With TASK in GPAW, we calculate the band gaps of 8 crystals of two elements and list them below. The calculations start from crystal structures that rev-vdW-DF2 has already relaxed. The formula gives the mean atomic mass directly, independent of the calculations.

```
crystal	structure	band gap (eV)	mean atomic mass (u)
WTe2	P6_3/mmc	1.1	146.35
PbBr2	CdI2 type	4.1	122.34
GaN	Fmm2	2.0	41.87
WSe2	P6_3/mmc	1.4	113.93
GaSe	P6_3/mmc	2.0	74.35
BP	P-6m2	1.0	20.89
BSb	P-6m2	0.4	66.28
GaS	P6_3/mmc	2.5	50.89
```

We find the largest band gap for PbBr2, at 4.1 eV, and the smallest band gap for BSb, at 0.4 eV. In this table, the mean atomic mass and the band gap show no clear relation.